Maximum atomic spin moment, formation energy and volume per atom of crystals of space group C2/m

Here are 14 crystals of space group C2/m with their maximum atomic spin moment, formation energy and volume per atom. The values were calculated with PBE+U, using VASP.

| crystal | max. spin moment of an atom (μB) | formation energy (eV/atom) | volume per atom (Å³) |
|---|---|---|---|
| Li5MnCo4O10 | 3.80 | -1.832 | 8.4 |
| Ni2Si2O7 | 1.59 | -2.088 | 10.7 |
| Na3Fe2NiO6 | 4.19 | -1.655 | 10.8 |
| Sr2Ti4Cr2O13 | 2.89 | -3.252 | 12.6 |
| Ba2NiB2O6 | 1.82 | -2.796 | 12.8 |
| V4HgO10 | 1.00 | -2.149 | 14.0 |
| V2MnAg2F14 | 4.62 | -2.482 | 14.0 |
| Ba2Mg2MnF10 | 4.67 | -3.815 | 14.3 |
| Rb2Ta4Ni2O13 | 1.80 | -2.808 | 14.4 |
| Na2Nb4Mn2O13 | 4.59 | -2.742 | 14.5 |
| KZr2CoF11 | 2.82 | -3.640 | 15.8 |
| KMnMo2O8 | 3.81 | -2.120 | 17.6 |
| Rb2Co2Bi2O7 | 2.94 | -1.536 | 20.7 |
| Rb4K2Co2O5 | 2.52 | -1.401 | 21.9 |

Of the crystals in the table, Rb4K2Co2O5 has the largest volume per atom (21.9 Å³) and Li5MnCo4O10 the smallest volume per atom (8.4 Å³). There is no clear pattern linking the maximum atomic spin moment to the volume per atom in these data.

The 3 crystals that contain rubidium have a mean volume per atom of 19.0 Å³, the others one of 13.2 Å³. The maximum atomic spin moment is almost identical for Li5MnCo4O10 and KMnMo2O8, at 3.80 μB and 3.81 μB. Their volume per atom is not: 8.4 Å³ for Li5MnCo4O10 and 17.6 Å³ for KMnMo2O8. Calculations of this sort don't establish that each crystal can be made, and some of them exist only on paper.